### Crystals of space group P-1 that contain selenium: volume per atom and density

We calculated the volume per atom and density of 8 crystals of space group P-1 that contain selenium with rVV10 in the unnamed code, and the results are listed below. Keep in mind that the mean atomic mass column is taken from the formula, not from the calculations.

\begin{tabular}{lrrr}
\hline
crystal & volume per atom (Å³) & density (g/cm³) & mean atomic mass (u) \\
\hline
ZrHfSe6 & 24.60 & 6.27 & 92.9 \\
H2SeC6S2I2 & 17.77 & 3.38 & 36.2 \\
H2SeC6S2Br2 & 16.38 & 2.94 & 29.0 \\
H2SeC6S2Cl2 & 15.82 & 2.33 & 22.2 \\
H6Se4C13 & 13.62 & 2.54 & 20.8 \\
H3Se2C4NO & 13.00 & 2.77 & 21.7 \\
H5SeC9ClO & 11.28 & 2.11 & 14.3 \\
H27SeC17 & 8.17 & 1.40 & 6.9 \\
\hline
\end{tabular}

As a rule of thumb, the volume per atom tends to be larger where the mean atomic mass is higher. There are exceptions. Not all crystals follow this pattern. The mean atomic mass is higher for H3Se2C4NO (21.7 u) than for H6Se4C13 (20.8 u), whereas the volume per atom of H3Se2C4NO (13.00 Å³) is smaller than that of H6Se4C13 (13.62 Å³). The series H2SeC6S2Cl2 15.82 Å³, H2SeC6S2Br2 16.38 Å³, H2SeC6S2I2 17.77 Å³ changes only one element, each time to the next one down the group, and the volume per atom goes up every time. Looking down the volume per atom column, the largest value belongs to ZrHfSe6 (24.60 Å³) and the smallest to H27SeC17 (8.17 Å³).